For 10 crystals of three elements, the mean nearest-neighbour distance and density were calculated with optB88-vdW, using SIESTA 5.4.2, and are collected in the following table. Unlike the other columns, the mean atomic mass follows from the formula and not from the calculations.

| crystal | mean atomic mass (u) | mean nearest-neighbour distance (Å) | density (g/cm³) |
|---|---|---|---|
| ZrSiO4 (I4_1/amd) | 30.6 | 1.73 | 4.545 |
| CrPS4 (C2/m) | 35.2 | 2.15 | 2.848 |
| ZnCu2Cl6 (C2/m) | 45.0 | 2.45 | 3.703 |
| CuSnO2 (P4mm) | 53.6 | 2.06 | 5.772 |
| Zr5WN6 (C2/m) | 60.3 | 2.26 | 8.433 |
| ZnSnS2 (P-6m2) | 62.1 | 2.48 | 3.744 |
| Sr2BrN (R-3m) | 67.3 | 2.79 | 4.554 |
| ZrTa2C3 (I4/mmm) | 81.5 | 2.24 | 11.473 |
| W2Se3S (P2_1/m) | 106.1 | 2.51 | 8.459 |
| ZnCdTe2 (P-3m1) | 108.2 | 2.77 | 5.861 |

Where the mean atomic mass is higher, the mean nearest-neighbour distance is mostly larger too. This does not hold for ZrTa2C3 and ZnCu2Cl6. The mean atomic mass of ZrTa2C3 is higher (81.5 u against 45.0 u), but its mean nearest-neighbour distance is smaller, at 2.24 Å against 2.45 Å. The largest mean nearest-neighbour distance in the table is found for Sr2BrN (2.79 Å), and the smallest for ZrSiO4 (1.73 Å).